Fermi velocity and density of states near the Fermi level of crystals that contain vanadium

With r2SCAN in GPAW 26.7.0, the Fermi velocity and density of states near the Fermi level were calculated for 12 crystals that contain vanadium. The table collects the results. Before these calculations, the crystal structures had been relaxed with PBE. No calculation is needed for the mean atomic mass, which follows from the formula alone.

```
crystal  structure  mean Fermi velocity (×10⁵ m/s)  DOS within 0.2 eV of the Fermi level (states/eV per atom)  mean atomic mass (u)
VN       rock salt                            4.45                                                       0.84                 32.47
V2H           C2/m                            3.48                                                       0.71                 34.30
NbVC2       P4/mmm                            5.20                                                       0.50                 41.97
VNi2Si        Pmm2                            2.84                                                       0.69                 49.10
TiVGe2        Pmm2                            4.39                                                       0.61                 61.02
VSe      NiAs type                            4.07                                                       0.30                 64.96
VWCO          P3m1                            2.07                                                       0.80                 65.70
TaVC          P3m1                            2.92                                                       0.33                 81.30
TaVN          P3m1                            4.68                                                       0.48                 81.97
VNiPt         Imm2                            3.67                                                       0.79                101.57
VW            R-3m                            4.81                                                       1.00                117.39
VW            Cmmm                            4.89                                                       0.90                117.39
```

In this table, density of states near the Fermi level and mean atomic mass show no clear relation. Of the entries, 3 contain tungsten. Their mean density of states near the Fermi level is 0.90 states/eV per atom, while the remaining crystals average 0.58 states/eV per atom.